Below are density of states at the Fermi level and density of states near the Fermi level of 15 crystals of three elements. None of the values is measured. They were computed in CP2K with PBE. The formula determines the mean atomic mass. No calculation was involved.

```
crystal            DOS at the Fermi level (states/eV per atom)  DOS within 0.2 eV of the Fermi level (states/eV per atom)  mean atomic mass (u)
Rb2MoCl6 (Fm-3m)                                          0.95                                                        0.7                  53.3
VWC2 (P-6m2)                                              0.52                                                        0.7                  64.7
Ti6Si2B (P-62m)                                           0.62                                                        0.7                  39.4
TaVO4 (Cmmm)                                              0.44                                                        0.5                  49.3
BaReO3 (P6_3/mmc)                                         0.17                                                        0.5                  74.3
ZrHfN (Cmmm)                                              0.48                                                        0.5                  94.6
ZrTi2N3 (Immm)                                            0.43                                                        0.4                  38.2
HfTi3N4 (P4/mmm)                                          0.43                                                        0.4                  47.3
MgSiP2 (R-3m)                                             0.41                                                        0.4                  28.6
HfTiN2 (Pmmn)                                             0.30                                                        0.4                  63.6
FeCuSi4 (R-3m)                                            0.32                                                        0.3                  38.6
Al4GeC2 (R3m)                                             0.24                                                        0.3                  29.2
NiPtSi2 (Pmc2_1)                                          0.24                                                        0.2                  77.5
In2PN (R3m)                                               0.14                                                        0.1                  68.7
SiGe2Sn (P3m1)                                            0.08                                                        0.1                  73.0
```

At the top of the density of states at the Fermi level range is Rb2MoCl6, with 0.95 states/eV per atom. At the bottom is SiGe2Sn, with 0.08 states/eV per atom. The trend is positive. A higher density of states near the Fermi level usually comes with a higher density of states at the Fermi level. Compare BaReO3 with FeCuSi4. The density of states near the Fermi level of BaReO3 is higher, at 0.5 states/eV per atom against 0.3 states/eV per atom. The density of states at the Fermi level of BaReO3 is lower, at 0.17 states/eV per atom against 0.32 states/eV per atom. This breaks the trend.